The lattice parameter c and density given here for 11 crystals of the WC type are computed values. They come from AM05 calculations carried out with VASP. Unlike the other columns, the mean atomic mass is not computed. It is fixed by the composition.

```
crystal  c (Å)  mean atomic mass (u)  density (g/cm³)
CrN      2.571                  33.0             7.02
GaN      2.653                  41.9             7.01
MoC      2.802                  54.0             8.87
MoN      2.821                  55.0             9.27
NbN      2.851                  53.5             8.23
MoP      3.168                  63.5             7.51
NiCu     4.091                  61.1             9.43
NiPd     4.171                  82.6            10.80
CoPd     4.181                  82.7            10.81
PtRu     4.359                 148.1            17.44
TiAl     4.622                  37.4             3.84
```

The density of PtRu is the highest in this set, at 17.44 g/cm³. At the other end, TiAl has a density of 3.84 g/cm³. In this table, mean atomic mass and density mostly rise together. A few crystals may depart from this. Compare MoP with MoC. The mean atomic mass is 63.5 u for MoP and 54.0 u for MoC. The density, however, is 7.51 g/cm³ for MoP and 8.87 g/cm³ for MoC, so that of MoP is lower. Despite heavier atoms, MoP is less dense than MoC. The larger volume per atom of MoP is the cause. It amounts to 14.04 Å³, against 10.11 Å³ for MoC, and density is mean atomic mass over volume per atom.